# Data for crystals of two elements: formation energy, degree of spin polarisation near the Fermi level and maximum atomic spin moment

The table lists the formation energy, degree of spin polarisation near the Fermi level and maximum atomic spin moment of 6 crystals of two elements, calculated with PBEsol in Quantum ESPRESSO 7.5.

```
crystal	structure	formation energy (eV/atom)	degree of spin polarisation (%)	max. spin moment of an atom (μB)
FePt	CsCl type	-0.024	82.33	3.022
Co5Ir3	Fmm2	0.021	14.37	1.749
Mn8Cr	I4/mmm	0.071	33.06	1.001
CoNi3	P4/mmm	0.113	79.83	1.847
FeAs	P6_3/mmc	0.259	47.00	1.659
RuRe	CsCl type	0.581	6.18	0.236
```

Of the crystals listed, RuRe has the highest formation energy (0.581 eV/atom) and FePt the lowest (-0.024 eV/atom). The table shows a broad inverse relation between formation energy and maximum atomic spin moment: a higher formation energy usually accompanies a smaller maximum atomic spin moment. Counter to this, CoNi3 combines a higher formation energy than Co5Ir3 (0.113 eV/atom against 0.021 eV/atom) with a larger maximum atomic spin moment (1.847 μB against 1.749 μB).